The table holds calculated band gap, effective electron mass and effective hole mass of 6 crystals of space group C2/m. Method: PBE. Program: CP2K. These calculations start from structures relaxed with another method, r2SCAN. No calculation is needed for the mean atomic mass. The formula gives it. PBE usually gives band gaps below the measured values.

```
crystal    mean atomic mass (u)  band gap (eV)  electron mass (mₑ)  hole mass (mₑ)
SiGe3O8                      31          2.240                0.29           1.335
ScTaPb2O6                    74          2.308                0.30           0.765
SiSn3O8                      43          1.238                0.21           1.621
Y3Al4N7                      34          1.174                0.35           0.607
Mg4Zn3O7                     29          2.244                0.29           1.402
Y3Ga4N7                      46          1.560                0.21           0.575
```

The effective hole mass and the band gap show no clear relation in this table. ScTaPb2O6 has the largest band gap in the table, 2.308 eV. The smallest band gap belongs to Y3Al4N7, with 1.174 eV.